**Table of volume per atom, maximum zone-centre phonon frequency without LO shift and density for crystals that contain tellurium**

Below are 20 crystals that contain tellurium with their volume per atom, maximum zone-centre phonon frequency without LO shift and density. The values come from PBEsol+D3(BJ) calculations in SIESTA.

| crystal | structure | volume per atom (Å³) | max. phonon at Γ, no LO shift (cm⁻¹) | density (g/cm³) |
|---|---|---|---|---|
| Mg2TeS | P6_3mc | 27.026 | 396.4 | 3.199 |
| GaCuTeS | R3m | 21.906 | 394.6 | 5.551 |
| Mg5ZnTe6 | P-31m | 24.828 | 314.9 | 5.309 |
| Zn5Te2S3 | I-4m2 | 22.412 | 313.4 | 5.026 |
| Ga2TeSe | R3m | 26.092 | 304.8 | 5.505 |
| Cd2TeS | P6_3mc | 28.423 | 302.2 | 5.616 |
| Mg2HgTe2Se | I-4m2 | 30.798 | 282.3 | 5.242 |
| MgHgTe2 | I-42d | 33.149 | 281.9 | 6.012 |
| Hg2TeS | P6_3mc | 29.016 | 281.4 | 8.024 |
| MgTe | zinc blende | 32.780 | 258.7 | 3.848 |
| Zn2HgTe2Se | P3m1 | 27.702 | 238.8 | 6.649 |
| InTe | P6_3/mmc | 33.889 | 216.4 | 5.939 |
| Zn2HgTe2Se | I-4m2 | 28.009 | 212.4 | 6.576 |
| ZnTe | wurtzite | 27.842 | 200.9 | 5.755 |
| Bi2Te2S | R-3m | 29.411 | 199.0 | 7.963 |
| BiSbTe2Se | R3m | 29.765 | 175.9 | 7.419 |
| Sb2Te3 | R-3m | 30.602 | 174.9 | 6.797 |
| CdTe | zinc blende | 33.235 | 157.2 | 5.996 |
| CdPbTe2 | P3m1 | 38.525 | 156.0 | 6.194 |
| HgTe | zinc blende | 34.329 | 137.5 | 7.938 |

Of all the entries, Hg2TeS has the highest density, at 8.024 g/cm³. The lowest is that of Mg2TeS, at 3.199 g/cm³. Where the maximum zone-centre phonon frequency without LO shift is higher, the density is mostly lower. The tendency does not hold for Hg2TeS and CdTe. Although Hg2TeS has the higher maximum zone-centre phonon frequency without LO shift of the two (281.4 cm⁻¹, 157.2 cm⁻¹), its density of 8.024 g/cm³ is higher than the 5.996 g/cm³ of CdTe. GaCuTeS and MgTe are a further exception. GaCuTeS has the higher maximum zone-centre phonon frequency without LO shift (394.6 cm⁻¹ against 258.7 cm⁻¹), yet its density of 5.551 g/cm³ is higher than that of MgTe, which is 3.848 g/cm³. The mean density is 4.722 g/cm³ over the 5 crystals that contain magnesium and 6.463 g/cm³ over the remainder.